### Density of states near the Fermi level, change in volume per atom and distance to the site's neighbours of point defects in crystals that contain gold

This table covers 14 point defects in crystals that contain gold. Listed are density of states near the Fermi level, change in volume per atom and distance to the site's neighbours, calculated at the r2SCAN level with GPAW 26.7.0.

\begin{tabular}{lrrrrr}
\hline
crystal & crystal structure & defect & DOS within 0.4 eV of the Fermi level (states/eV per atom) & change in volume (\%) & mean distance to neighbours (Å) \\
\hline
Ti3Au & Pm-3n & 16.7\% Hf & 0.995 & 4.01 & 3.01 \\
MgGaAu & P-62m & 16.7\% In & 0.330 & 3.92 & 2.87 \\
Li2GaAu & F-43m & Cd-doped, cell of 32 atoms & 0.283 & 1.78 & 2.79 \\
CuAu3 & Cu3Au type & Zn-doped, cell of 32 atoms & 0.285 & 0.38 & 2.86 \\
SrAuSi3 & I4mm & Ag-doped, cell of 25 atoms & 0.264 & 0.29 & 2.56 \\
TiAu4 & I4/m & 25\% V & 0.471 & 0.14 & 2.89 \\
Cu3Au3Sn2 & Amm2 & 16.7\% Ag & 0.273 & 0.10 & 2.91 \\
Cu3Au3Sn5Bi & P3m1 & 16.7\% Ag & 0.357 & 0.04 & 2.88 \\
AuSnBi & P3m1 & Sb-doped, cell of 27 atoms & 0.496 & -0.21 & 2.74 \\
KIn6Au4 & P-6m2 & 16.7\% Cd & 0.319 & -0.37 & 2.90 \\
CuAuSn2 & P3m1 & 16.7\% In & 0.323 & -0.75 & 2.73 \\
In3Ni2Au2Sn3 & P3m1 & 16.7\% Ga & 0.335 & -1.22 & 2.85 \\
ScAuSi & P-6m2 & 25\% Ti & 0.302 & -2.62 & 2.96 \\
CuAu7 & Fm-3m & 14.3\% Ni & 0.441 & -5.64 & 2.84 \\
\hline
\end{tabular}

The data show no consistent pattern between change in volume per atom and distance to the site's neighbours. Change in volume per atom is largest for Ti3Au with 16.7% Hf (4.01 %) and smallest for CuAu7 with 14.3% Ni (−5.64 %).